# Computed ionisation energy, minimum direct gap and mean nearest-neighbour distance of single layers

For 10 single layers we compute the ionisation energy, minimum direct gap and mean nearest-neighbour distance with PBEsol in VASP 6.6.1. The table gives the values.

| crystal | ionisation energy (eV) | minimum direct gap (eV) | mean nearest-neighbour distance (Å) |
|---|---|---|---|
| P2Te2Se | 4.5 | 0.66 | 2.68 |
| BePTe3 | 4.9 | 0.34 | 2.45 |
| BiAsTe2Se | 5.0 | 0.86 | 2.84 |
| PdPtSe2S2 | 5.3 | 1.38 | 2.28 |
| Hf2Sn2Se5S3 | 6.0 | 1.17 | 2.60 |
| Pt3SnS8 | 6.1 | 1.68 | 2.39 |
| SnBr2 | 6.4 | 2.60 | 2.98 |
| SbBrO | 6.6 | 2.78 | 2.53 |
| AgCl | 6.8 | 1.87 | 2.61 |
| Hg3SiPb2Cl18 | 7.4 | 1.34 | 2.47 |

We find no clear connection between the minimum direct gap and the mean nearest-neighbour distance here. Among the crystals, SnBr2 reaches the largest mean nearest-neighbour distance with 2.98 Å, while PdPtSe2S2 shows the smallest mean nearest-neighbour distance with 2.28 Å.